This table holds longitudinal speed of sound, Young's modulus and elastic constant C13 of 10 crystals that contain lead, all worked out by calculation in UPET with PET-MAD-S 1.6. Calculations of this kind do not show whether all of these crystals can be made. Some exist only on paper.

| crystal | longitudinal speed of sound (km/s) | Young's modulus (GPa) | C13 (GPa) |
|---|---|---|---|
| SnPbTeS (P4/mmm) | 3.37 | 58.84 | 11 |
| CaPb2P2 (P-3m1) | 2.89 | 36.45 | 17 |
| Li2HgPbTe4 (I-42m) | 2.55 | 22.83 | 22 |
| CdPbP2 (R3m) | 3.75 | 56.50 | 30 |
| SiSnPb (P3m1) | 3.30 | 47.41 | 35 |
| YPb2 (P6/mmm) | 2.67 | 26.59 | 38 |
| CaZrAg2Pb2 (P-62m) | 3.37 | 66.14 | 61 |
| SiPbC2 (P3m1) | 5.92 | 223.80 | 66 |
| MoPb2 (P6_222) | 3.53 | 123.57 | 71 |
| TlPt5Pb (P4/mmm) | 3.30 | 100.80 | 128 |

A higher Young's modulus tends to go with a higher longitudinal speed of sound, though not in every case. TlPt5Pb and CdPbP2 are an exception. The Young's modulus of TlPt5Pb, 100.80 GPa, exceeds that of CdPbP2, 56.50 GPa, yet the longitudinal speed of sound of TlPt5Pb is lower: 3.30 km/s against 3.75 km/s. SiPbC2 has the highest longitudinal speed of sound in the table, at 5.92 km/s, and Li2HgPbTe4 the lowest, at 2.55 km/s.